## Films with (0001) faces and their calculated surface energy and mean nearest-neighbour distance

The following table reports calculated surface energy and mean nearest-neighbour distance for 7 films with (0001) faces. The calculations were made with PET-OMAD-S+D3(BJ), and UPET was used throughout.

```
crystal,crystal structure,film,surface energy (J/m²),mean nearest-neighbour distance (Å)
GeO2(0001),P3_221,5.7 Å,1.93,1.700
Ge3N4(0001),P6_3/m,4.7 Å,2.45,1.782
In2S3(0001),R-3c,11.7 Å,0.42,2.545
AlGaO3(0001),R-3,8.8 Å,1.55,1.850
MgSnO3(0001),R-3,18.8 Å,1.37,2.011
Sn3N4(0001),P6_3/m,3.5 Å,1.14,2.012
Si3N4(0001),P6_3/m,5.9 Å,3.12,1.661
```

In general, a larger mean nearest-neighbour distance is accompanied by a lower surface energy, though the relation is not strict. The tendency does not hold for Ge3N4(0001) and GeO2(0001). With a mean nearest-neighbour distance of 1.782 Å, Ge3N4(0001) lies above GeO2(0001) at 1.700 Å, yet the surface energy of Ge3N4(0001) is higher, with 2.45 J/m² against 1.93 J/m². The values of mean nearest-neighbour distance lie between 1.661 Å, found for Si3N4(0001), and 2.545 Å, found for In2S3(0001).